We computed mean nearest-neighbour distance, formation energy and density with MACE-MPA-0 in MACE for 6 crystals that contain sulfur, and the table gives the results. Unlike the other columns, the mean atomic mass needs no calculation, since the formula fixes it.

```
crystal               mean atomic mass (u)  mean nearest-neighbour distance (Å)  formation energy (eV/atom)  density (g/cm³)
Ag2GePbS4 (Ama2)                        78                                2.399                     -0.3165              5.6
CdZnS2 (P-6m2)                          60                                2.475                     -0.5385              4.4
InAuSeS (I2_12_12_1)                   106                                2.509                     -0.3066              6.6
Na2LiGa3Se3S3 (P31m)                    50                                2.599                     -0.7729              4.1
Hf2TeS3 (Ima2)                          97                                2.602                     -1.3802              6.3
Cd2SeS (P-6m2)                          84                                2.802                     -0.4521              6.2
```

Here the density and the mean atomic mass give the same order of crystals from start to finish. Of all entries, InAuSeS has the highest density, at 6.6 g/cm³, and Na2LiGa3Se3S3 the lowest, at 4.1 g/cm³.